Quantum ESPRESSO was used with rev-vdW-DF2 for all entries. The table holds minimum direct gap and formation energy. It covers 10 crystals of three elements.

| crystal | structure | minimum direct gap (eV) | formation energy (eV/atom) |
|---|---|---|---|
| Pb2AsI | Amm2 | 0.42 | −0.198 |
| Sb2TeSe2 | R3m | 0.33 | −0.221 |
| Bi2Te2Se | R3m | 0.39 | −0.266 |
| PdBrCl | Cc | 1.03 | −0.530 |
| B3PN2 | C2/m | 1.06 | −0.569 |
| InB2N3 | R-3c | 2.19 | −0.607 |
| ZrSn3S8 | C2/m | 0.71 | −0.774 |
| Al2SeS | P-3m1 | 2.28 | −0.866 |
| ZrHf2S6 | P-3m1 | 1.47 | −1.719 |
| CdSnF4 | R-3m | 3.20 | −2.294 |

The formation energy and the minimum direct gap tend to move in opposite directions. A higher formation energy usually comes with a smaller minimum direct gap. An exception is B3PN2 compared with ZrSn3S8. Its formation energy is higher: −0.569 eV/atom versus −0.774 eV/atom. Its minimum direct gap is larger: 1.06 eV versus 0.71 eV.